Here you will find calculated values of the volume per atom and density for 8 crystals that contain oxygen. The calculations were done with PBE in VASP. The mean atomic mass needs no calculation. It is given by the formula of each crystal.

\begin{tabular}{lrrrr}
\hline
crystal & structure & mean atomic mass (u) & volume per atom (Å³) & density (g/cm³) \\
\hline
Zn2BeO3 & Cmc2\_1 & 31.29 & 10.2 & 5.1 \\
As2CO3 & P6/mmm & 34.98 & 13.0 & 4.5 \\
CoO & P3\_221 & 37.47 & 9.5 & 6.6 \\
ZnO & P6\_3mc & 40.69 & 12.3 & 5.5 \\
Ga2SnO2 & P3m1 & 58.03 & 15.5 & 6.2 \\
Al3BiO & Pm-3m & 61.19 & 18.2 & 5.6 \\
Ga2Ge3O & P4/mmm & 62.22 & 20.5 & 5.0 \\
In2Te2O & P6/mmm & 100.17 & 27.7 & 6.0 \\
\hline
\end{tabular}

The density ranges from 4.5 g/cm³ for As2CO3 to 6.6 g/cm³ for CoO. Knowing the density of a crystal in this set does not tell you much about its mean atomic mass.

The densities here are likely slightly too low, since PBE usually gives volumes slightly larger than measured.